# Summary of density of states near the Fermi level and surface energy across films with (100) faces

Calculated density of states near the Fermi level and surface energy for 13 films with (100) faces are tabulated here. Method: LDA, program: VASP.

\begin{tabular}{lrrrr}
\hline
crystal & crystal structure & film & DOS within 0.2 eV of the Fermi level (states/eV per atom) & surface energy (J/m²) \\
\hline
Hf4CN2(100) & I4/mmm & 8.9 Å & 0.404 & 1.98 \\
Ta2NbAl9(100) & C2/m & 20.4 Å & 0.340 & 1.91 \\
ZrTiSi3Ge(100) & C2 & 4.3 Å & 0.524 & 1.71 \\
NbWO4(100) & Cmmm & 13.9 Å & 0.511 & 1.74 \\
PrClO(100) & P4/nmm & 3.9 Å & 3.228 & 0.64 \\
Ag2PdSn(100) & Pmmn & 4.6 Å & 0.540 & 1.04 \\
CuH2(100) & rutile & 12.5 Å & 0.144 & 0.26 \\
TiNbO4(100) & Cmmm & 6.6 Å & 0.471 & 0.87 \\
ZrTiN(100) & Pmn2\_1 & 4.7 Å & 1.002 & 2.64 \\
NiIr2Si6(100) & Immm & 3.9 Å & 0.537 & 1.67 \\
VIrO4(100) & Cmmm & 9.4 Å & 0.732 & 1.42 \\
CrCoAs(100) & P4/nmm & 5.3 Å & 1.034 & 2.16 \\
TaNbN2(100) & Imm2 & 8.7 Å & 0.531 & 3.52 \\
\hline
\end{tabular}

Knowing the surface energy of a crystal here says little about its density of states near the Fermi level. Of the entries, 3 contain nitrogen. Their surface energy averages 2.71 J/m², that of the others 1.34 J/m². TaNbN2(100) has the highest surface energy (3.52 J/m²), CuH2(100) the lowest (0.26 J/m²).